### Table of band gap, density and formation energy for crystals of space group R3 that contain sulfur

Here is what I got for 13 crystals of space group R3 that contain sulfur. The table lists their band gap, density and formation energy, all calculated with PBEsol in the unnamed code.

```
crystal    band gap (eV)  density (g/cm³)  formation energy (eV/atom)
LiTa2AgS6           0.60            5.858                     −0.7966
NbAgS3              0.22            4.940                     −0.5950
TiNiBi2S6           0.00            5.854                     −0.5764
Ni3SO6              0.32            5.607                     −0.7227
Mg2GeSnS6           1.07            3.626                     −0.7545
Cd6Se5S             0.61            5.538                     −0.5787
Al3InS6             2.15            3.542                     −0.9671
Zn6Se5S             1.39            5.197                     −0.6883
Hg6Se5S             0.00            7.990                     −0.2006
TiCr3S6             0.00            4.175                     −0.9198
Mg6Se5S             2.59            3.107                     −1.2517
AlIn3S6             0.93            4.538                     −0.7086
Al2GaInS6           1.63            3.890                     −0.8337
```

Going down the group (Zn6Se5S 1.39 eV, Cd6Se5S 0.61 eV, Hg6Se5S 0.00 eV), the band gap falls at every step. I see a tendency for a larger band gap to come with a lower density, with a few entries that don't follow it.

I'd point to LiTa2AgS6 and TiCr3S6 as one exception. The band gap is 0.60 eV for LiTa2AgS6 and 0.00 eV for TiCr3S6, while the density is 5.858 g/cm³ for LiTa2AgS6 and 4.175 g/cm³ for TiCr3S6, so the density of LiTa2AgS6 is higher despite its larger band gap. I get a mean band gap of 1.57 eV for the 3 crystals that contain indium and 0.68 eV for all others. I would expect the measured band gaps to be larger, since PBEsol usually underestimates them. I should add that a calculation like this does not show whether all of these crystals can be made, and some exist only on paper.